Worked example: maximum zone-centre phonon frequency without LO shift, elastic constant C12 and lattice parameter a of crystals with the half-Heusler structure that contain gold

Here the maximum zone-centre phonon frequency without LO shift, elastic constant C12 and lattice parameter a of 6 crystals with the half-Heusler structure that contain gold are shown. Each value was calculated in the unnamed plane-wave code, with PBEsol as the method.

| crystal | max. phonon at Γ, no LO shift (cm⁻¹) | C12 (GPa) | a (Å) |
|---|---|---|---|
| InAgAu | 141 | 88 | 6.3699 |
| ZnGaAu | 157 | 93 | 6.0190 |
| InCuAu | 159 | 100 | 6.1704 |
| AlGaAu | 232 | 94 | 6.0224 |
| AlCuAu | 248 | 117 | 5.8087 |
| LiGaAu | 333 | 61 | 6.0094 |

Of all crystals in the table, LiGaAu has the highest maximum zone-centre phonon frequency without LO shift, 333 cm⁻¹, while InAgAu has the lowest maximum zone-centre phonon frequency without LO shift, 141 cm⁻¹. In general, the maximum zone-centre phonon frequency without LO shift tends to be lower where the lattice parameter a is larger. This is a tendency, not a strict rule.

An exception to this tendency is formed by InCuAu and ZnGaAu. The lattice parameter a of InCuAu is larger (6.1704 Å against 6.0190 Å), yet its maximum zone-centre phonon frequency without LO shift (159 cm⁻¹) is higher than that of ZnGaAu (157 cm⁻¹). ZnGaAu and LiGaAu have nearly the same lattice parameter a, 6.0190 Å and 6.0094 Å, but clearly different values of maximum zone-centre phonon frequency without LO shift: 157 cm⁻¹ for ZnGaAu and 333 cm⁻¹ for LiGaAu.